Here we look at 6 crystals of space group Fmm2 that contain germanium. Their mean nearest-neighbour distance and formation energy were calculated with LDA, using VASP, and are given in the table. Only the mean atomic mass is not a calculated result here. It follows from the formula alone.

```
crystal        mean atomic mass (u)  mean nearest-neighbour distance (Å)  formation energy (eV/atom)
W2MoSi5Ge                        75                                 2.58                     -0.4113
Zn2GeSe2S2                       61                                 2.29                     -0.5693
Li6Zn2Ir6GeSn                    95                                 2.55                     -0.2643
Li6Zn2Ni6GeSn                    45                                 2.45                     -0.2099
Li6Zn2Pt6GeSn                    96                                 2.57                     -0.4909
Li6Zn2Pd6GeSn                    63                                 2.56                     -0.4602
```

When we compare the mean atomic mass with the mean nearest-neighbour distance, we see that a higher mean atomic mass usually comes with a larger mean nearest-neighbour distance. One case that goes against this is Zn2GeSe2S2 compared with Li6Zn2Ni6GeSn. With a mean atomic mass of 61 u against 45 u, Zn2GeSe2S2 has the higher mean atomic mass, but its mean nearest-neighbour distance of 2.29 Å is smaller than the 2.45 Å of Li6Zn2Ni6GeSn.

Of all the crystals in the table, W2MoSi5Ge has the largest mean nearest-neighbour distance (2.58 Å) and Zn2GeSe2S2 the smallest (2.29 Å). We can follow a single element down its group in Li6Zn2Ni6GeSn 2.45 Å, Li6Zn2Pd6GeSn 2.56 Å, Li6Zn2Pt6GeSn 2.57 Å. The mean nearest-neighbour distance increases at each step.